Calculations with LDA in GPAW supply the band gap and effective electron mass of the 12 crystals that contain hafnium shown below. Structural relaxation preceded these calculations and was carried out with r2SCAN. Measured band gaps are usually larger than those obtained with LDA. It should be borne in mind that such calculations do not establish whether all these crystals can be made. Some of them are purely hypothetical.

| crystal | structure | band gap (eV) | electron mass (mₑ) |
|---|---|---|---|
| HfGeO4 | Cmmm | 1.493 | 0.34 |
| Sr2HfPbO6 | P4/mmm | 0.754 | 0.22 |
| MgHfIn2O6 | P-3m1 | 1.410 | 0.30 |
| HfO2 | Pbcn | 4.536 | 0.96 |
| BaSr2Hf3O9 | P4/mmm | 3.540 | 0.46 |
| Li2HfTeO6 | R3 | 3.216 | 0.81 |
| Ba4ZrHf2TiO12 | P4/mmm | 2.309 | 0.65 |
| KHf2BiO6 | I-42m | 2.300 | 0.47 |
| HfSnO4 | P-42_1m | 2.547 | 0.40 |
| HfTiPb2O6 | Fm-3m | 2.248 | 0.73 |
| BaHfAs2O8 | P-3m1 | 3.830 | 0.48 |
| Hf3Si6Ge3N16 | P1 | 2.937 | 0.53 |

At the upper end of the range in effective electron mass stands HfO2, with 0.96 mₑ. At the lower end stands Sr2HfPbO6, with 0.22 mₑ. Taken as a whole, the table shows a larger effective electron mass for crystals whose band gap is larger. An exception is found in BaSr2Hf3O9 and HfTiPb2O6. The band gap of BaSr2Hf3O9 is larger (3.540 eV against 2.248 eV), but its effective electron mass, at 0.46 mₑ, is smaller than that of HfTiPb2O6, at 0.73 mₑ.